The following mean nearest-neighbour distance and band gap of 18 single layers that contain oxygen come from calculations I ran in VASP with r2SCAN+rVV10.

| crystal | mean nearest-neighbour distance (Å) | band gap (eV) |
|---|---|---|
| PdN2O6 | 1.34 | 2.0 |
| B2O3 | 1.37 | 6.3 |
| WMoO6 | 1.78 | 1.5 |
| WMo3O12 | 1.79 | 0.4 |
| CdMoTeO6 | 1.86 | 3.6 |
| Hg2MoO4 | 1.90 | 2.7 |
| RuO2 | 1.99 | 0.0 |
| IrO2 | 2.02 | 0.0 |
| PtO2 | 2.03 | 2.0 |
| GeO | 2.06 | 2.7 |
| HfSnO3 | 2.09 | 3.9 |
| SnO2 | 2.09 | 3.4 |
| TiBrO | 2.21 | 0.0 |
| SnPb3O4 | 2.24 | 2.8 |
| In2O | 2.41 | 0.0 |
| Tl2O | 2.53 | 1.2 |
| Bi2BrClO2 | 2.58 | 3.0 |
| Cs2O | 2.84 | 0.9 |

Although the mean nearest-neighbour distance of TiBrO (2.21 Å) is close to that of SnPb3O4 (2.24 Å), their values of band gap, 0.0 eV and 2.8 eV, are well separated. There is no evident tendency linking mean nearest-neighbour distance and band gap among these entries. Taking only the 3 crystals that contain tin, the mean band gap is 3.4 eV, compared with 1.8 eV for all other entries.